The table below lists the density, shear modulus and minimum optical phonon frequency of 13 crystals that contain sulfur, all of which were calculated with PET-OMat-S in UPET 0.3.1.

```
crystal       structure  density (g/cm³)  shear modulus (GPa)  min. optical phonon at Γ (cm⁻¹)
Hg5TeSe3S          Imm2              7.4                   14                             16.3
Mg2Hg6Te6SeS        R3m              6.5                   13                             12.4
GePbTeS             R3m              6.5                   16                             44.9
ZnCdHg4S6            Cm              6.3                   19                             26.4
Mg2Hg4SeS5         P3m1              5.7                   16                             19.8
Cd4TeSeS2          P3m1              5.1                   15                             26.3
ZnAg2HgAs2S6         P1              5.0                   16                             29.6
HfSnS4             Imma              4.9                   24                             37.2
Zn2CdTeS2          P3m1              4.8                   21                             22.7
MgCd3HgS5           R3m              4.7                   18                             24.9
MnZnCo4S8         F-43m              4.5                   41                            134.0
Cr4GeS8           F-43m              4.2                   52                            140.2
Al3Fe3S4O4          R3m              3.7                   21                             69.3
```

- At the upper end of the shear modulus values stands Cr4GeS8 with 52 GPa, and at the lower end stands Mg2Hg6Te6SeS with 13 GPa.
- Crystals with a higher density tend to have a lower shear modulus, although the trend is not strict.
- An exception to the trend appears when ZnCdHg4S6 is compared with ZnAg2HgAs2S6. The density of ZnCdHg4S6, 6.3 g/cm³, is higher than that of ZnAg2HgAs2S6, 5.0 g/cm³, and still its shear modulus is higher, 19 GPa against 16 GPa.
- Splitting the table into the 6 crystals that contain mercury and the rest, we obtain mean shear modulus values of 16 GPa and 27 GPa, respectively.